## On the volume per atom, density and maximum zone-centre phonon frequency without LO shift of crystals of three elements

We calculated the volume per atom, density and maximum zone-centre phonon frequency without LO shift of 12 crystals of three elements with MACE-MPA-0, using MACE, and the results are given below.

\begin{tabular}{lrrrr}
\hline
crystal & structure & volume per atom (Å³) & density (g/cm³) & max. phonon at Γ, no LO shift (cm⁻¹) \\
\hline
HfVO4 & Pc & 11.0 & 7.4 & 656.59 \\
ZnSnS2 & Pm & 24.2 & 4.3 & 282.24 \\
Sc2Ti2S7 & C2/m & 24.0 & 2.6 & 395.25 \\
Hf3Nb3C4 & P3m1 & 14.3 & 10.0 & 585.90 \\
Mg3CdO4 & C2/m & 10.7 & 4.8 & 528.25 \\
ZnSnCl6 & R-3 & 25.2 & 3.3 & 307.33 \\
KNaO & half-Heusler & 19.1 & 2.3 & 228.78 \\
AlWS4 & Cmmm & 19.2 & 4.9 & 403.17 \\
TaSiN2 & P3m1 & 11.2 & 8.8 & 866.94 \\
Zr2Ta3C5 & C2/m & 11.9 & 11.0 & 667.35 \\
K2ZnO2 & Immm & 18.2 & 3.2 & 460.20 \\
Au2GeO2 & C2/c & 16.4 & 10.1 & 407.33 \\
\hline
\end{tabular}

Where the density was higher, the maximum zone-centre phonon frequency without LO shift was usually higher too. A counterexample was Au2GeO2 compared with HfVO4. Its density of 10.1 g/cm³ exceeded the 7.4 g/cm³ of HfVO4, but its maximum zone-centre phonon frequency without LO shift of 407.33 cm⁻¹ was lower than the 656.59 cm⁻¹ of HfVO4. Averaged over the 3 crystals that contain zinc, the density was 3.6 g/cm³, compared with 6.9 g/cm³ for the others. The lowest density in the table belonged to KNaO (2.3 g/cm³), the highest to Zr2Ta3C5 (11.0 g/cm³).